**A table of band gaps for crystals of space group P3m1 that contain hydrogen**

The 8 crystals of space group P3m1 that contain hydrogen in the table were treated with r2SCAN in VASP, and their band gaps are given as calculated. Geometries come from a separate, earlier relaxation with PBEsol. The mean atomic mass requires no calculation, since the formula alone fixes it.

```
crystal	mean atomic mass (u)	band gap (eV)
AlGa3Si4Pb4H4	73.8	0.00
BaAlSiH	48.4	0.93
SrGaSiH	46.6	0.57
Sr4AlGa3Si4H4	43.9	0.54
SrAlSiH	35.9	0.77
CuAgB2H8	16.8	2.81
KAgB2H8	14.7	3.49
NaAgB2H8	13.4	3.81
```

- Crystals with a higher mean atomic mass tend to have a smaller band gap.
- Compared with Sr4AlGa3Si4H4, BaAlSiH has a higher mean atomic mass (48.4 u against 43.9 u) but a larger band gap (0.93 eV against 0.54 eV), contrary to the trend.
- Crystals that contain boron, 3 in number, average 3.37 eV in band gap, while the remainder average 0.56 eV.
- The band gap ranges from 0.00 eV for AlGa3Si4Pb4H4 to 3.81 eV for NaAgB2H8.